**Distance to the site's neighbours and change in volume per atom for a set of point defects in crystals that contain tin**

Here are the distance to the site's neighbours and change in volume per atom for 9 point defects in crystals that contain tin. All values were calculated with PBEsol, using the unnamed plane-wave code.

| crystal | crystal structure | defect | mean distance to neighbours (Å) | change in volume (%) |
|---|---|---|---|---|
| SiSnSe2S2 | C2 | 10% Cl | 2.58 | 1.579 |
| SnS2 | I4_1/amd | Pb-doped, cell of 24 atoms | 2.67 | 1.418 |
| SnTe | rock salt | I-doped, cell of 32 atoms | 3.27 | 1.105 |
| CoCu2SnS4 | I-42m | Cr-doped, cell of 32 atoms | 2.28 | 1.077 |
| Zn2Sn2Sb3As | C2 | Pb-doped, cell of 32 atoms | 2.86 | 0.576 |
| SiSn6O8 | F-43m | Fe-doped, cell of 60 atoms | 1.87 | -0.030 |
| Rh2Sn | Pnma | 12.5% In | 2.75 | -0.147 |
| Si2Ge3Sn | Cm | 4.17% P | 2.45 | -0.176 |
| Sn2Pb5Se3S4 | Imm2 | 12.5% P | 2.86 | -0.678 |

I don't see a clear connection between the distance to the site's neighbours and the change in volume per atom in these results. Of all the crystals here, SiSnSe2S2 with 10% Cl has the largest change in volume per atom (1.579 %), while Sn2Pb5Se3S4 with 12.5% P has the smallest (-0.678 %).